### Density and mean nearest-neighbour distance of crystals that contain boron from calculation

Using VASP 6.6.1 with PBE+D3(BJ), we calculated the density and mean nearest-neighbour distance of 17 crystals that contain boron, and the results are collected in the table. Values of mean atomic mass follow from the formula alone.

| crystal | mean atomic mass (u) | density (g/cm³) | mean nearest-neighbour distance (Å) |
|---|---|---|---|
| B7SbN8 (Pmm2) | 19.3 | 3.2 | 1.5095 |
| Al2B3AsN6 (Amm2) | 20.4 | 3.1 | 1.5749 |
| B2AsN (Amm2) | 27.6 | 3.6 | 1.5821 |
| B2AsN (Pmm2) | 27.6 | 3.6 | 1.5821 |
| AlB5P3N3 (Cm) | 18.0 | 2.5 | 1.6100 |
| AlInB6P4N4 (Pm) | 24.2 | 3.1 | 1.7139 |
| AlB3P2N2 (P2_1/m) | 18.7 | 2.4 | 1.7149 |
| YGa2B3N6 (P3m1) | 28.7 | 4.4 | 1.7750 |
| AlGa2B3As3N3 (P-62m) | 38.8 | 4.1 | 1.8847 |
| B7SbP8 (Pmm2) | 27.8 | 2.9 | 1.8872 |
| BP (zinc blende) | 20.9 | 3.0 | 1.9509 |
| InBAsN (P-6m2) | 53.6 | 4.9 | 2.0134 |
| AlBP2 (R3m) | 24.9 | 2.6 | 2.0711 |
| AlGa2B3P6 (Amm2) | 32.1 | 2.7 | 2.0858 |
| B2SbAs3 (P-3m1) | 61.4 | 5.8 | 2.1045 |
| B2SbAs (R3m) | 54.6 | 5.8 | 2.1138 |
| AlGa2B3As6 (Amm2) | 54.0 | 4.0 | 2.1841 |

Values of mean nearest-neighbour distance range from 1.5095 Å for B7SbN8 up to 2.1841 Å for AlGa2B3As6. In general, a higher mean atomic mass goes with a larger mean nearest-neighbour distance in this table. YGa2B3N6 and AlBP2 run against this tendency: YGa2B3N6 has the higher mean atomic mass of the two (28.7 u against 24.9 u), yet its mean nearest-neighbour distance is smaller (1.7750 Å against 2.0711 Å).